### Results for films that contain gallium: minimum direct gap and ionisation energy

The table lists the minimum direct gap and ionisation energy of 11 films that contain gallium, calculated with LDA in GPAW. Before the properties were calculated, each structure had been relaxed at the PBEsol level.

| crystal | crystal structure | film | minimum direct gap (eV) | ionisation energy (eV) |
|---|---|---|---|---|
| Ga2O3(100) | C2/m | 11.9 Å | 2.17 | 7.39 |
| AgGaS2(110) | I-42d | 16.0 Å | 1.34 | 6.08 |
| AlGaAsN(11-20) | P3m1 | 3.6 Å | 2.20 | 5.69 |
| Ga2AsP(010) | Cm | 5.9 Å | 1.26 | 5.67 |
| GaIn2P3(11-20) | P3m1 | 8.1 Å | 1.37 | 5.46 |
| AlGaSbP(11-20) | R3m | 4.2 Å | 1.81 | 5.45 |
| Al2GaAs3(11-20) | P3m1 | 8.0 Å | 1.36 | 5.32 |
| Al2GaP2N(100) | Imm2 | 5.4 Å | 0.38 | 5.28 |
| Al2GaSbAs2(11-20) | P3m1 | 8.3 Å | 1.16 | 5.21 |
| Ga2HgSe2(010) | C2/m | 7.5 Å | 0.75 | 4.80 |
| GaAlAs2(110) | Pmn2_1 | 7.2 Å | 0.87 | 4.55 |

A tendency was seen for the ionisation energy to be higher in crystals with a larger minimum direct gap. Compared with AgGaS2(110), AlGaSbP(11-20) had a larger minimum direct gap (1.81 eV against 1.34 eV) but a lower ionisation energy (5.45 eV against 6.08 eV), contrary to the trend. Although the minimum direct gap of Ga2O3(100) (2.17 eV) was close to that of AlGaAsN(11-20) (2.20 eV), the ionisation energy differed markedly, at 7.39 eV against 5.69 eV. Among these crystals, the minimum direct gap reached its maximum of 2.20 eV for AlGaAsN(11-20) and its minimum of 0.38 eV for Al2GaP2N(100).